Crystals that contain cobalt: band gaps

Listed: band gaps of 9 crystals that contain cobalt, computed with mBJ in VASP. Relaxation of the structures was done earlier, with PBE, a different method. No calculation was needed for the mean atomic mass, which follows directly from the formula.

| crystal | structure | mean atomic mass (u) | band gap (eV) |
|---|---|---|---|
| AlCoO3 | R-3 | 26.8 | 3.9 |
| CoSi | P2_13 | 43.5 | 0.0 |
| Zr2Co2SbP | R3m | 75.5 | 1.1 |
| InCo3SnS2 | R-3m | 67.8 | 0.3 |
| V4Co4Si3Sn | P-43m | 53.5 | 0.8 |
| CoNiF4 | Cmmm | 32.3 | 5.7 |
| V4Co4SiSn3 | P-43m | 68.6 | 0.8 |
| Co3O4 | Fd-3m | 34.4 | 0.0 |
| CdCoTe2 | P-4m2 | 106.6 | 1.6 |

No consistent trend links the band gap to the mean atomic mass across these crystals.